What follows are calculated minimum optical phonon frequency and density of states near the Fermi level for 7 crystals of space group Fm-3m. I did the calculations in SIESTA 5.4.2 at the LDA level.

```
crystal  min. optical phonon at Γ (cm⁻¹)  DOS within 0.2 eV of the Fermi level (states/eV per atom)
AlAg3                             128.78                                                        0.3
AlCu3                             188.53                                                        0.3
FeW3                              157.46                                                        0.6
TiSnH6                           -358.52                                                        0.9
Ta3W                              154.50                                                        1.0
AgW3                               92.52                                                        1.2
V3W                               209.04                                                        1.3
```

In this table, minimum optical phonon frequency does not follow density of states near the Fermi level in any consistent direction. The 4 crystals that contain tungsten have a mean density of states near the Fermi level of 1.0 states/eV per atom. For the others it is 0.5 states/eV per atom. I should explain the minus signs in the phonon table. Each one marks an imaginary frequency, which means the structure would not stay in this form.